Crystals of space group P6_3/mmc: elastic constant C44, volume per atom and Young's modulus

Using UPET with PET-MAD-S 1.6, we calculated the elastic constant C44, volume per atom and Young's modulus of 12 crystals of space group P6_3/mmc. Here are the numbers.

\begin{tabular}{lrrr}
\hline
crystal & C44 (GPa) & volume per atom (Å³) & Young's modulus (GPa) \\
\hline
Cs2S & 10.7 & 38.1 & 20 \\
Cs2Te & 7.4 & 47.4 & 18 \\
CuAgSi & 2.5 & 14.5 & 36 \\
NaAuSe & 7.3 & 23.0 & 33 \\
NaSiPb & 19.8 & 23.8 & 29 \\
Cs2Se & 9.7 & 41.0 & 20 \\
CuAu2Sn3 & 24.1 & 21.5 & 66 \\
Ga2Mo & 81.9 & 16.5 & 136 \\
Zr4SiC3 & 131.0 & 14.8 & 263 \\
Li2MgGa & 6.1 & 18.9 & 37 \\
Sc2Ga & 51.5 & 20.3 & 118 \\
GaInS3 & 39.8 & 21.2 & 77 \\
\hline
\end{tabular}

The Young's modulus and the volume per atom mostly move in opposite directions here. A crystal with a higher Young's modulus usually has a smaller volume per atom. For Sc2Ga against CuAgSi it works the other way: the higher Young's modulus belongs to Sc2Ga (118 GPa against 36 GPa), but the volume per atom of Sc2Ga is larger (20.3 Å³ against 14.5 Å³).